# Product of resistivity and mean free path and Poisson's ratio of crystals that contain indium: calculated values

Each row of the table is one of 6 crystals that contain indium. The columns give product of resistivity and mean free path and Poisson's ratio, calculated with PBE and the program VASP.

| crystal | resistivity × mean free path (×10⁻¹⁶ Ω m²) | Poisson's ratio |
|---|---|---|
| In3Au (P4/mmm) | 9.37 | 0.4297 |
| In2Au (antifluorite) | 11.77 | 0.3469 |
| LuIn3 (Cu3Au type) | 11.15 | 0.3117 |
| InP (rock salt) | 10.01 | 0.2948 |
| TaInO2 (P-6m2) | 15.82 | 0.2655 |
| Sc3InB (Pm-3m) | 17.72 | 0.2150 |

Next we compare the product of resistivity and mean free path with the Poisson's ratio. Crystals with a larger product of resistivity and mean free path mostly have a lower Poisson's ratio. In2Au and InP run against this tendency. Although In2Au has the larger product of resistivity and mean free path (11.77 ×10⁻¹⁶ Ω m², compared with 10.01 ×10⁻¹⁶ Ω m² for InP), its Poisson's ratio of 0.3469 is higher than the 0.2948 of InP. Of all the crystals, In3Au has the highest Poisson's ratio, with 0.4297. At the other end stands Sc3InB, with 0.2150.